**Band gap and Poisson's ratio of crystals that contain selenium, computed values**

The table below lists the band gap and Poisson's ratio of 20 crystals that contain selenium, all calculated with PBEsol in the unnamed code. These results say nothing about whether each of the crystals can be made, and several exist only on paper.

| crystal | structure | band gap (eV) | Poisson's ratio |
|---|---|---|---|
| CuGeAsSe | R3m | 0.00 | 0.3277 |
| Cd2TeSe | R-3m | 0.00 | 0.3230 |
| CdPbTeSe | R3m | 0.00 | 0.3260 |
| ZnTlAsSe | R3m | 0.00 | 0.3156 |
| LiGaSe2 | I-42d | 2.12 | 0.3075 |
| ZnHgSe2 | Cm | 0.00 | 0.3473 |
| Mg6TeSeS4 | P3m1 | 1.16 | 0.3581 |
| Mg2TiGeSe6 | R3 | 0.00 | 0.3611 |
| RbSeCF3 | P2_1/c | 3.68 | 0.3117 |
| Bi2SeO2 | I4/mmm | 0.45 | 0.3262 |
| MgCd5Se3S3 | P3m1 | 0.68 | 0.3655 |
| MgCd2HgSe4 | I-42m | 0.60 | 0.3654 |
| Cd6Se5S | R3 | 0.61 | 0.3687 |
| LaNbSe4 | C2/c | 0.00 | 0.3419 |
| Li2TaNbSe6 | R3 | 0.49 | 0.3775 |
| MgCd5Te4Se2 | P3m1 | 0.43 | 0.3595 |
| Zn3Te2Se | P3m1 | 0.54 | 0.2982 |
| Y4Cu4SeS3O4 | I4mm | 1.50 | 0.3074 |
| Ti5Se4 | I4/m | 0.00 | 0.2653 |
| MgCu2SiSe3S | Cm | 0.99 | 0.3408 |

Similar Poisson's ratios, 0.3117 for RbSeCF3 and 0.3074 for Y4Cu4SeS3O4, go here with distinctly different band gaps, 3.68 eV and 1.50 eV. The values give no clear sign that the band gap depends on the Poisson's ratio here.